Calculations with SCAN, run in GPAW, supply the lattice parameter a and density of states near the Fermi level of the 12 crystals of the CsCl type in the table.

\begin{tabular}{lrr}
\hline
crystal & a (Å) & DOS within 0.2 eV of the Fermi level (states/eV per atom) \\
\hline
ScCd & 3.5018 & 0.72 \\
MgPd & 3.1363 & 0.43 \\
TiRu & 3.0605 & 0.23 \\
FePt & 3.0288 & 1.03 \\
CaIn & 3.8237 & 0.45 \\
FeNi & 2.8354 & 1.26 \\
MgSc & 3.5926 & 1.09 \\
FeCo & 2.8373 & 0.35 \\
YAu & 3.5608 & 0.50 \\
FePd & 3.0316 & 1.00 \\
WMo & 3.1455 & 0.43 \\
LuAu & 3.4665 & 0.43 \\
\hline
\end{tabular}

In this set, the lattice parameter a does not follow the density of states near the Fermi level in any recognizable way. At the top of the range in density of states near the Fermi level stands FeNi with 1.26 states/eV per atom. At the bottom stands TiRu with 0.23 states/eV per atom.